For 10 crystals that contain nickel, the table gives the density of states near the Fermi level, degree of spin polarisation near the Fermi level and maximum atomic spin moment that SIESTA 5.4.2 yields at the WC level. A relaxation with PBEsol precedes these calculations and fixes the structures.

| crystal | DOS within 0.2 eV of the Fermi level (states/eV per atom) | degree of spin polarisation (%) | max. spin moment of an atom (μB) |
|---|---|---|---|
| AlNi3 (Cu3Au type) | 0.9 | 32.59 | 0.2 |
| CaCoNiAs2 (I-4m2) | 0.8 | 32.97 | 0.6 |
| CoNi2Cu (R3m) | 1.0 | 64.63 | 1.6 |
| CoNi (CsCl type) | 1.8 | 79.74 | 1.6 |
| CoNi2 (CdI2 type) | 1.2 | 73.23 | 1.7 |
| CoNi2Pt (Pmmm) | 1.2 | 66.93 | 1.8 |
| Fe4Ni (Fmmm) | 1.0 | 2.36 | 2.4 |
| Fe2CoNi2 (I4mm) | 0.9 | 52.44 | 2.5 |
| FeCoNi (I4mm) | 1.1 | 68.41 | 2.6 |
| FeNi2 (I4/mmm) | 0.8 | 56.66 | 2.6 |

A higher degree of spin polarisation near the Fermi level tends to go with a higher density of states near the Fermi level in this set. One exception involves FeNi2 and Fe4Ni. The degree of spin polarisation near the Fermi level of FeNi2 is higher (56.66 % against 2.36 %), but its density of states near the Fermi level is lower (0.8 states/eV per atom against 1.0 states/eV per atom). Of all entries, CoNi has the highest degree of spin polarisation near the Fermi level, at 79.74 %, and Fe4Ni has the lowest, at 2.36 %. For the 7 crystals that contain cobalt, the mean degree of spin polarisation near the Fermi level is 62.62 %, while the remaining crystals average 30.54 %.